**Calculated Drude plasma energy and density of crystals that contain silicon**

Here we collect calculated Drude plasma energy and density for 8 crystals that contain silicon. The calculations used r2SCAN and were run in the unnamed code.

| crystal | structure | Drude plasma energy (eV) | density (g/cm³) |
|---|---|---|---|
| BaMgSi3 | I-4m2 | 4.31 | 3.633 |
| ZrTiSi3Ge | C2 | 5.34 | 5.193 |
| WSi2C3 | P3m1 | 2.79 | 6.830 |
| TiMoSi | I4_1md | 2.56 | 5.883 |
| Ru3WSi2 | P4/mmm | 5.77 | 11.491 |
| TiTaSi4 | Amm2 | 4.18 | 6.536 |
| TaWSi2Ge2 | P4/mmm | 3.94 | 10.659 |
| NbMoSi | Fmmm | 4.13 | 7.850 |

The Drude plasma energy is highest for Ru3WSi2 (5.77 eV) and lowest for TiMoSi (2.56 eV). Knowing the density of a crystal in this table tells you little about its Drude plasma energy.